## Volume per atom and formation energy of crystals that contain niobium

Table entries give the volume per atom and formation energy for 12 crystals that contain niobium. These values come from PBE calculations carried out in VASP. The column of mean atomic masses is derived from the formula, not from the calculations.

<table>
<tr><th>crystal</th><th>structure</th><th>volume per atom (Å³)</th><th>formation energy (eV/atom)</th><th>mean atomic mass (u)</th></tr>
<tr><td>Hf2TaNbC4</td><td>P4/mmm</td><td>11.83</td><td>-0.835</td><td>84.86</td></tr>
<tr><td>TiNbCo6</td><td>P6_3/mmc</td><td>11.98</td><td>-0.189</td><td>61.80</td></tr>
<tr><td>TiNb3N4</td><td>P-6m2</td><td>10.66</td><td>-1.239</td><td>47.83</td></tr>
<tr><td>ScNbFe4</td><td>F-43m</td><td>13.60</td><td>-0.208</td><td>60.21</td></tr>
<tr><td>Hf2TiNbN4</td><td>I-4m2</td><td>11.07</td><td>-1.532</td><td>69.22</td></tr>
<tr><td>NbW2CN2</td><td>Pm</td><td>11.30</td><td>-0.398</td><td>83.44</td></tr>
<tr><td>Cs3NbAl2Si3</td><td>P-62m</td><td>34.30</td><td>0.291</td><td>69.98</td></tr>
<tr><td>YNbZnCo</td><td>Amm2</td><td>18.23</td><td>-0.008</td><td>76.53</td></tr>
<tr><td>Nb2VRe3Ge3</td><td>Ima2</td><td>15.62</td><td>-0.152</td><td>112.59</td></tr>
<tr><td>NbV2WSi8</td><td>Pmmm</td><td>13.55</td><td>-0.409</td><td>50.28</td></tr>
<tr><td>TiNbGe2</td><td>Pmmm</td><td>16.63</td><td>-0.348</td><td>71.51</td></tr>
<tr><td>HfNbN2</td><td>I4_1/amd</td><td>11.23</td><td>-1.385</td><td>74.85</td></tr>
</table>

The formation energy ranges from -1.532 eV/atom for Hf2TiNbN4 to 0.291 eV/atom for Cs3NbAl2Si3. In general, the volume per atom rises with the formation energy, though not in every case.

TiNbCo6 and TiNbGe2 run against this tendency. TiNbCo6 has the higher formation energy (-0.189 eV/atom against -0.348 eV/atom), yet its volume per atom is smaller (11.98 Å³ against 16.63 Å³). Among the 3 entries that contain hafnium, the mean formation energy is -1.251 eV/atom. Among the other entries, it is -0.296 eV/atom.